**Elastic constant C11 and elastic constant C44 for a set of crystals of two elements**

This entry records calculated elastic constant C11 and elastic constant C44 for 11 crystals of two elements. All values were obtained with PET-OMAD-S+D3(BJ) as implemented in UPET.

| crystal | structure | C11 (GPa) | C44 (GPa) |
|---|---|---|---|
| Na2O | Pn-3m | 41.5 | 37 |
| BaCl2 | fluorite | 53.2 | 6 |
| LiBr | rock salt | 62.6 | 21 |
| MgCl2 | R-3m | 75.2 | 5 |
| MgCl2 | CdI2 type | 83.0 | 11 |
| Sb2S3 | R-3m | 85.5 | 33 |
| AlP | zinc blende | 125.1 | 56 |
| SrSe | rock salt | 125.5 | 19 |
| TiO2 | rutile | 174.7 | 119 |
| AlN | rock salt | 480.1 | 307 |
| BN | zinc blende | 717.8 | 412 |

There is a general tendency for the elastic constant C44 to be higher in crystals whose elastic constant C11 is higher. MgCl2 (CdI2 type) and Na2O run against this tendency. MgCl2 (CdI2 type) has the higher elastic constant C11 of the two (83.0 GPa against 41.5 GPa), yet its elastic constant C44 is lower (11 GPa against 37 GPa).